# Calculated transverse speed of sound, Poisson's ratio, shear modulus and band gap of crystals that contain gallium

Here are 10 crystals that contain gallium with their transverse speed of sound, Poisson's ratio, shear modulus and band gap. Every value was computed with r2SCAN, and the runs were done in the unnamed plane-wave code.

```
crystal       structure  transverse speed of sound (km/s)  Poisson's ratio  shear modulus (GPa)  band gap (eV)
Ga3InSb4           Amm2                              2.31           0.2508                   30            0.0
GaCd3C            Pm-3m                              1.38           0.4060                   13            0.0
Ga2InSbAs2         P3m1                              2.50           0.2578                   34            0.0
Ga4Cu2P2SeS3         C2                              3.06           0.2823                   42            0.7
GaIn3P4              Pm                              2.87           0.2753                   38            1.1
Ga4In2As3P3          P1                              2.98           0.2501                   44            1.1
Sc5GaN6           P-6m2                              4.29           0.3126                   74            1.4
AlGaIn2P4            Pm                              3.22           0.2703                   42            1.6
Al2GaAs2P          P3m1                              3.55           0.2482                   48            1.6
YGaO3            P6_3cm                              3.79           0.3002                   80            3.7
```

The transverse speed of sound and the band gap follow each other fairly well. A higher transverse speed of sound usually means a larger band gap. Not every crystal fits, though. Ga4Cu2P2SeS3 has a transverse speed of sound of 3.06 km/s against 2.87 km/s for GaIn3P4, but its band gap, at 0.7 eV, is smaller than the 1.1 eV of GaIn3P4.